# Electron affinity, band gap and ionisation energy of films with (110) faces

This section reports calculated electron affinity, band gap and ionisation energy for 6 films with (110) faces. All values come from PBE calculations carried out in VASP 6.6.1.

```
crystal	crystal structure	film	electron affinity (eV)	band gap (eV)	ionisation energy (eV)
KNaH2(110)	–	10 Å, K at the surface	0.801	2.85	3.6
GeSe2(110)	I-42d	8.6 Å	4.615	1.49	6.1
AlAs(110)	zinc blende	8.0 Å	4.202	1.16	5.4
ZnGeAs2(110)	I-42d	10.2 Å	4.517	0.43	4.9
CsNaAu2(110)	P4/mmm	5.6 Å	2.779	0.38	3.2
AlBAs2(110)	C2/m	3.5 Å	4.563	0.28	4.8
```

There is a general tendency for the electron affinity to be larger where the ionisation energy is higher, although the pattern is not strict. One departure from the trend involves AlAs(110) and AlBAs2(110). The ionisation energy is 5.4 eV for AlAs(110) and 4.8 eV for AlBAs2(110), whereas the electron affinity is 4.202 eV and 4.563 eV respectively, so the electron affinity of AlAs(110) is smaller despite its higher ionisation energy. Of the crystals listed, GeSe2(110) has the highest ionisation energy, at 6.1 eV, and CsNaAu2(110) the lowest ionisation energy, at 3.2 eV.